The table lists net spin moments per atom for 16 crystals that contain copper, calculated with HSE06 in the unnamed code. The crystal structures had been relaxed with PBEsol before these calculations. The mean atomic mass is not a calculated result. It follows from the formula.

```
crystal        structure  net moment per atom (μB)  mean atomic mass (u)
Co3NiCu4              Pm                      0.83                  61.2
MnCu2SnS4            I-4                      0.62                  53.6
AlGaCo2Cu2Ru2       P4mm                      0.62                  68.0
MnCu2N2            P-3m1                      0.56                  42.0
Ba2CoCu2S2O2      I4/mmm                      0.33                  61.9
LiCu2F5             Cmcm                      0.25                  28.6
Li4NbCu3O8          C2/m                      0.25                  27.5
MgCdCu2O4             Pm                      0.25                  41.0
CdCu3SiSnO8          R3m                      0.21                  41.3
Zn2CuO3             Imm2                      0.17                  40.4
GaInCuO4             R3m                      0.14                  44.6
CsRbCuBr4          I-4m2                      0.14                  85.9
VCuAsO6               Cc                      0.11                  31.7
In2CuSnO6          P-6m2                      0.11                  50.8
CuPb2TeO6           I4/m                      0.10                  70.2
Zn4Cd3CuO8            Cm                      0.06                  49.4
```

The net spin moment per atom is largest for Co3NiCu4 and smallest for Zn4Cd3CuO8, at 0.83 μB and 0.06 μB. Across these entries the net spin moment per atom and the mean atomic mass vary without a clear pattern between them. Mean net spin moment per atom: 0.59 μB for the 3 crystals that contain cobalt, 0.23 μB for the rest.

Whether every crystal here can actually be made is not settled by calculations of this kind. Some are known only on paper.